Here we look at 10 crystals that contain rhenium. For each one the table gives maximum atomic spin moment and formation energy, calculated with rev-vdW-DF2 using VASP. It is worth remembering that some of these crystals exist only on paper. Calculations of this kind cannot show whether all of them can be made.

| crystal | structure | max. spin moment of an atom (μB) | formation energy (eV/atom) |
|---|---|---|---|
| LiAuReCl6 | R3 | 2.25 | −0.8414 |
| NbReS4 | P-6m2 | 0.00 | −0.8291 |
| VReSe2S2 | P-6m2 | 0.70 | −0.5634 |
| AgAuReCl6 | R3 | 2.21 | −0.5246 |
| ReMoSe4 | R3m | 0.37 | −0.3758 |
| FeReSe2S2 | P3m1 | 1.33 | −0.2809 |
| ReSnSe4 | P-3m1 | 0.87 | −0.0974 |
| ReWTe2Se2 | P3m1 | 0.42 | −0.0886 |
| NbReTe4 | P3m1 | 0.80 | −0.0518 |
| Re3WTe5Se3 | P3m1 | 0.38 | 0.0576 |

The maximum atomic spin moment does not follow the formation energy in any obvious way. Neither one rises or falls with the other across the table. The formation energy alone does not fix the maximum atomic spin moment. LiAuReCl6 and NbReS4 have a similar formation energy, −0.8414 eV/atom and −0.8291 eV/atom, and still a clearly different maximum atomic spin moment, 2.25 μB and 0.00 μB. For the maximum atomic spin moment, the two ends of the range are LiAuReCl6 and NbReS4. LiAuReCl6 sits at the top with 2.25 μB, and NbReS4 sits at the bottom with 0.00 μB.